Calculations with PBE in the unnamed code gave the width of the top valence band and minimum direct gap of 6 crystals with the zinc-blende structure. These values are collected in the table.

```
crystal  top valence band width (eV)  minimum direct gap (eV)
BiB                              4.0                      0.1
ZnTe                             2.4                      1.1
CdSe                             2.0                      0.5
CdTe                             1.9                      0.6
MgTe                             1.4                      2.3
CsBr                             0.2                      4.2
```

Crystals with a larger width of the top valence band mostly have a smaller minimum direct gap. ZnTe is an exception. Its width of the top valence band is larger than that of CdSe, 2.4 eV against 2.0 eV. Yet its minimum direct gap is larger, 1.1 eV against 0.5 eV. BiB has the largest width of the top valence band in the table, at 4.0 eV. CsBr has the smallest, at 0.2 eV.